Listed below are 11 crystals that contain strontium, each with its Grüneisen parameter, entropy at 298 K, bulk modulus and linear thermal expansion coefficient at 300 K as calculated with LDA in Quantum ESPRESSO 7.5.

```
crystal           Grüneisen parameter at 300 K  entropy at 298 K (J/(K·mol of atoms))  bulk modulus (GPa)  linear thermal expansion at 300 K (×10⁻⁶/K)
SrCaS2 (P4/mmm)                           1.48                                   30.6                62.5                                         12.8
SrO (rock salt)                           1.56                                   26.6               105.0                                         11.3
SrCl2 (fluorite)                          1.72                                   36.3                44.2                                         19.6
BaSr3O4 (Pm-3m)                           1.69                                   30.0                98.2                                         12.4
SrCaO2 (P4/mmm)                           1.82                                   24.3               114.6                                         13.0
SrSe (rock salt)                          1.43                                   39.8                50.1                                         13.3
SrS (rock salt)                           1.41                                   33.0                58.6                                         12.2
SrF2 (fluorite)                           1.60                                   26.0                85.5                                         15.3
SrPb3S4 (Pm-3m)                           2.08                                   41.4                64.1                                         17.1
SrTe (rock salt)                          1.43                                   44.8                39.4                                         14.2
Sr4TeS3 (Pm-3m)                           1.58                                   37.3                51.4                                         14.4
```

Of the crystals listed, SrCaO2 has the highest bulk modulus, 114.6 GPa, and SrTe the lowest, 39.4 GPa. As a rule, the entropy at 298 K tends to be lower where the bulk modulus is higher. An exception appears with SrPb3S4 and SrCl2. Although SrPb3S4 has the higher bulk modulus (64.1 GPa against 44.2 GPa), its entropy at 298 K of 41.4 J/(K·mol of atoms) is higher than the 36.3 J/(K·mol of atoms) of SrCl2. Going down the group in the series SrO 105.0 GPa, SrS 58.6 GPa, SrSe 50.1 GPa, SrTe 39.4 GPa, the bulk modulus decreases throughout. Averaged over the 3 crystals that contain oxygen, the bulk modulus comes to 105.9 GPa, while the others average 57.0 GPa.